## Crystals that contain chlorine: minimum direct gap and effective electron mass

The table below lists the minimum direct gap and effective electron mass of 8 crystals that contain chlorine, as calculated with r2SCAN in GPAW 26.7.0. The column of mean atomic masses is derived from the formulas and not from the calculations.

```
crystal       structure  minimum direct gap (eV)  electron mass (mₑ)  mean atomic mass (u)
Cs2Tl2Br3Cl3       Fmm2                    1.517               0.276                   102
In2ICl           P4/mmm                    1.025               0.365                    98
CsAgCl2           P-3m1                    3.219               0.367                    78
CdSnPbCl6          P312                    2.191               0.389                    72
CsCu2Cl3           Cmcm                    2.304               0.426                    61
TiZnCl6             R-3                    2.246               1.652                    41
K3PCl6            Fm-3m                    3.244               0.669                    36
NaBCl4             Cmcm                    6.557               0.476                    29
```

Of the crystals in the table, TiZnCl6 has the largest effective electron mass, at 1.652 mₑ, and Cs2Tl2Br3Cl3 the smallest, at 0.276 mₑ. A higher mean atomic mass is generally accompanied by a smaller effective electron mass in this table. Consider, as a counterexample, TiZnCl6 and NaBCl4. The mean atomic mass is 41 u for TiZnCl6 and 29 u for NaBCl4, whereas the effective electron mass is 1.652 mₑ and 0.476 mₑ, so the effective electron mass of TiZnCl6 is larger despite its higher mean atomic mass.